The table that follows gives calculated values of longitudinal speed of sound and transverse speed of sound for 12 crystals that contain arsenic. All calculations were run in SevenNet with SevenNet-l3i5+D3(BJ).

| crystal | longitudinal speed of sound (km/s) | transverse speed of sound (km/s) |
|---|---|---|
| Na3AsSe3 (R3c) | 3.192 | 1.64 |
| GaIn5Sb5As (Cm) | 3.298 | 1.55 |
| InAs (zinc blende) | 3.855 | 1.92 |
| GaIn5As6 (Cm) | 3.947 | 2.01 |
| Ga3In2As4N (R3m) | 3.998 | 2.00 |
| NaAsSe2 (R-3m) | 4.026 | 2.21 |
| In3As2P (C2) | 4.149 | 2.18 |
| AlGa2InSbAs3 (Cm) | 4.224 | 2.18 |
| GaAs (zinc blende) | 4.429 | 2.29 |
| AlGa2As3N6 (Cm) | 5.460 | 2.84 |
| AlAs (wurtzite) | 5.511 | 2.83 |
| Sc2AsPO8 (I-4m2) | 7.998 | 4.27 |

Of the crystals listed, Sc2AsPO8 has the highest longitudinal speed of sound, at 7.998 km/s, and Na3AsSe3 the lowest, at 3.192 km/s. Crystals with a higher transverse speed of sound tend to have a higher longitudinal speed of sound as well.

The tendency is not without exceptions. Thus NaAsSe2 has a higher transverse speed of sound than AlGa2InSbAs3 (2.21 km/s against 2.18 km/s), yet its longitudinal speed of sound is lower: 4.026 km/s compared with 4.224 km/s. A mean longitudinal speed of sound of 3.912 km/s holds for the 6 crystals that contain indium, and one of 5.103 km/s for all other entries.